Below are maximum zone-centre phonon frequency without LO shift and linear thermal expansion coefficient at 300 K of 7 crystals of two elements, calculated with PBEsol using VASP 6.6.1.

| crystal | max. phonon at Γ, no LO shift (cm⁻¹) | linear thermal expansion at 300 K (×10⁻⁶/K) |
|---|---|---|
| CrB (Cmcm) | 841 | 5.49 |
| TaSi2 (P6_222) | 411 | 6.84 |
| NbAs2 (C2/m) | 296 | 6.86 |
| Cr3Ge (Pm-3n) | 331 | 7.20 |
| CoTe2 (Pnnm) | 232 | 9.42 |
| Bi4Se3 (R-3m) | 160 | 13.85 |
| LiMg7 (P-6m2) | 288 | 23.78 |

At 841 cm⁻¹, the maximum zone-centre phonon frequency without LO shift of CrB is the highest here. The maximum zone-centre phonon frequency without LO shift of Bi4Se3, 160 cm⁻¹, is the lowest. The linear thermal expansion coefficient at 300 K and the maximum zone-centre phonon frequency without LO shift tend to move in opposite directions: larger linear thermal expansion coefficient at 300 K, lower maximum zone-centre phonon frequency without LO shift. Cr3Ge breaks the pattern relative to NbAs2, with a larger linear thermal expansion coefficient at 300 K (7.20 ×10⁻⁶/K vs 6.86 ×10⁻⁶/K) but a higher maximum zone-centre phonon frequency without LO shift (331 cm⁻¹ vs 296 cm⁻¹).